The density and volume per atom of crystals that contain indium as calculated

The table below lists 11 crystals that contain indium together with their density and volume per atom, all of which were calculated with LDA in CP2K.

| crystal | structure | density (g/cm³) | volume per atom (Å³) |
|---|---|---|---|
| Sc6InN7 | R-3m | 5.16 | 11.10 |
| InGaZnO4 | Imma | 6.58 | 11.33 |
| Sc2InN3 | P-3m1 | 6.00 | 11.38 |
| InAlN2 | I-42d | 5.67 | 12.44 |
| GaIn2N3 | P3m1 | 6.79 | 13.91 |
| AlGaIn2As2P2 | Pm | 4.77 | 23.41 |
| InCuBr3 | P2_1/c | 5.83 | 23.80 |
| Ga2In2As3P | R3m | 5.35 | 24.24 |
| GaIn2BiP2 | P3m1 | 5.93 | 26.61 |
| Ga2InSb2P | Imm2 | 5.50 | 26.62 |
| In4BiSb3 | Pmm2 | 6.23 | 34.42 |

- The density does not appear to follow the volume per atom in any clear way for these crystals.
- Density can be written as the mean atomic mass divided by the volume per atom. When the mass is measured in u and the volume in Å³, the factor 1.6605 turns this quotient into a density in g/cm³.
- The 4 crystals that contain nitrogen have a mean volume per atom of 12.21 Å³, compared with 24.35 Å³ for the remaining ones.